The values in the following table are the maximum zone-centre phonon frequency without LO shift, formation energy, minimum optical phonon frequency and effective electron mass of 7 crystals of three elements. I obtained them from PBEsol calculations carried out in CP2K 2026.2.

```
crystal           max. phonon at Γ, no LO shift (cm⁻¹)  formation energy (eV/atom)  min. optical phonon at Γ (cm⁻¹)  electron mass (mₑ)
B2PN (P-4m2)                                    906.95                     -0.3774                            402.3                 0.2
CsNbO3 (P4mm)                                   855.33                     -2.4949                             92.3                 0.5
Al3InO6 (R-3)                                   675.44                     -2.6444                            161.9                 0.4
HfCdN2 (P3m1)                                   657.94                     -0.9997                             63.3                 0.2
CaLiP (P-62m)                                   401.47                     -1.0531                            151.0                 0.3
Al2SbAs (P-4m2)                                 353.19                     -0.2362                             72.9                 0.1
Sr4Sb2O (I4/mmm)                                322.63                     -1.5929                             68.4                 0.2
```

- Where one crystal has a larger effective electron mass than another, its formation energy is usually lower.
- CsNbO3 has a larger effective electron mass than Al3InO6 (0.5 mₑ against 0.4 mₑ), yet its formation energy is higher: -2.4949 eV/atom against -2.6444 eV/atom.
- The effective electron mass ranges from 0.1 mₑ for Al2SbAs to 0.5 mₑ for CsNbO3.
- The 3 crystals that contain oxygen have a mean effective electron mass of 0.4 mₑ. The others average 0.2 mₑ.